**Crystals that contain mercury: formation energy, elastic constant C12 and Debye temperature**

This table collects calculated values for 14 crystals that contain mercury. The properties shown are formation energy, elastic constant C12 and Debye temperature, and every value comes from PBEsol calculations in GPAW. One point to remember is that some of these crystals exist only on paper. Calculations of this kind do not show whether they can all be made.

| crystal | structure | formation energy (eV/atom) | C12 (GPa) | elastic Debye temperature (K) |
|---|---|---|---|---|
| Cs2MnHgF6 | Fm-3m | -2.35 | 8.8 | 129 |
| HgTe | P3_221 | -0.13 | 17.1 | 139 |
| ZnHg2Te3 | I-4m2 | -0.24 | 25.6 | 157 |
| KHgSb | P6_3/mmc | -0.37 | 32.5 | 164 |
| Cd2HgTe2S | P3m1 | -0.33 | 36.3 | 159 |
| Cd2Hg2Te3Se | P3m1 | -0.28 | 37.1 | 147 |
| MgHgPb2As4 | I-4 | 0.02 | 41.5 | 177 |
| ZnHgSe2 | P6_3mc | -0.42 | 44.7 | 188 |
| Cd2HgS3 | P3m1 | -0.50 | 49.1 | 198 |
| Hg2SeS | I-42d | -0.23 | 50.3 | 154 |
| ZnHgS2 | P6_3mc | -0.49 | 50.7 | 225 |
| MgZn2HgS4 | P3m1 | -0.80 | 51.1 | 260 |
| GaCuHg2Se4 | I-4 | -0.35 | 53.1 | 194 |
| ZrHgS3 | R-3c | -0.94 | 84.8 | 256 |

Among these crystals, the Debye temperature is highest for MgZn2HgS4, where it reaches 260 K. It is lowest for Cs2MnHgF6, at 129 K. Comparing any two crystals in the table, the one with the higher elastic constant C12 will usually have the higher Debye temperature too. This is a general pattern rather than a rule without exceptions.

Hg2SeS does not follow this pattern. Its elastic constant C12 of 50.3 GPa is higher than the 32.5 GPa of KHgSb, yet its Debye temperature, 154 K, is lower than that of KHgSb (164 K). Taking the mean Debye temperature over the 6 crystals that contain sulfur gives 209 K. For the remaining crystals, the mean is 162 K. Looking only at the elastic constant C12, we could hardly tell Hg2SeS (50.3 GPa) from MgZn2HgS4 (51.1 GPa). Their Debye temperature, however, is clearly different, with 154 K for Hg2SeS and 260 K for MgZn2HgS4.